## Table of net spin moment per atom and degree of spin polarisation near the Fermi level for crystals of four elements

We computed the net spin moment per atom and degree of spin polarisation near the Fermi level of 10 crystals of four elements at the vdW-DF-cx level in VASP, and the table gathers the values. We used structures that had previously been relaxed with PBEsol. The mean atomic mass listed alongside is simply derived from each formula.

```
crystal     structure  mean atomic mass (u)  net moment per atom (μB)  degree of spin polarisation (%)
MnCoRu2Ge2       P3m1                 76.88                       0.7                               71
MnCoMo2Ge2       P3m1                 75.17                       0.5                                0
MnFeNi5Pt      P4/mmm                 74.92                       1.2                               31
MnFe2CoGe2       P3m1                 61.80                       0.7                               73
MnCr2CoGe2       P3m1                 60.52                       0.7                               15
SrRu2PbO6       Fm-3m                 59.30                       0.3                               13
V2CoPtSi4          Pm                 58.53                       0.0                                6
Sc2V2CoCu      P4/mmm                 52.38                       0.1                                1
BaSrRu2O6       Fm-3m                 52.31                       0.3                                6
SrCaRu2O6       Fm-3m                 42.58                       0.3                                8
```

At the top end of the degree of spin polarisation near the Fermi level values sits MnFe2CoGe2 with 73 %. At the bottom end is MnCoMo2Ge2 with 0 %. Crystals with a higher degree of spin polarisation near the Fermi level mostly show a larger net spin moment per atom too, although not every pair need follow this.

V2CoPtSi4 and MnCoMo2Ge2 run against this pattern. V2CoPtSi4 has the higher degree of spin polarisation near the Fermi level (6 % vs. 0 %), and still its net spin moment per atom, 0.0 μB, is smaller than the 0.5 μB found for MnCoMo2Ge2. MnFe2CoGe2 and MnFeNi5Pt form a further exception. At 73 %, MnFe2CoGe2 has a higher degree of spin polarisation near the Fermi level than MnFeNi5Pt, which reaches 31 %. Its net spin moment per atom, however, is smaller than that of MnFeNi5Pt, with 0.7 μB against 1.2 μB.